### Computed values for crystals of three elements: maximum zone-centre phonon frequency without LO shift and bulk modulus

We look at 15 crystals of three elements in this table. The columns hold the maximum zone-centre phonon frequency without LO shift and bulk modulus. Every value was calculated with LAMMPS using EAM.

```
crystal,"max. phonon at Γ, no LO shift (cm⁻¹)",bulk modulus (GPa)
Co2PdPt (P4/mmm),253,210.46
FeCo2Ni (I-4m2),312,161.07
CoNi8Pt3 (Pmmm),286,208.67
Co2Ni2Cu (R-3m),304,164.80
MgPd2Pt5 (I4/mmm),384,235.42
CoNi3Pd4 (R3m),271,164.51
AlNiCu2 (P3m1),299,72.82
Ta2WMo2 (Cm),246,247.27
Fe6NiCu (P4/mmm),303,157.74
Fe3Co10Pd (P3m1),310,170.35
Co5NiPd (Cm),291,171.61
Co6Ni5Cu (P3m1),314,166.45
AlCoCu2 (R3m),290,87.59
CoNi2Pd (P3m1),291,152.06
Fe2CoNi2 (R3m),289,152.09
```

Start with the extremes. MgPd2Pt5 has the highest maximum zone-centre phonon frequency without LO shift in the table, at 384 cm⁻¹. Ta2WMo2 has the lowest, at 246 cm⁻¹. Now compare maximum zone-centre phonon frequency without LO shift and bulk modulus. In this table there is no clear relation between them. Look at one pair: AlNiCu2 and Fe6NiCu. The maximum zone-centre phonon frequency without LO shift hardly differs (299 cm⁻¹, 303 cm⁻¹). The bulk modulus differs a good deal (72.82 GPa, 157.74 GPa).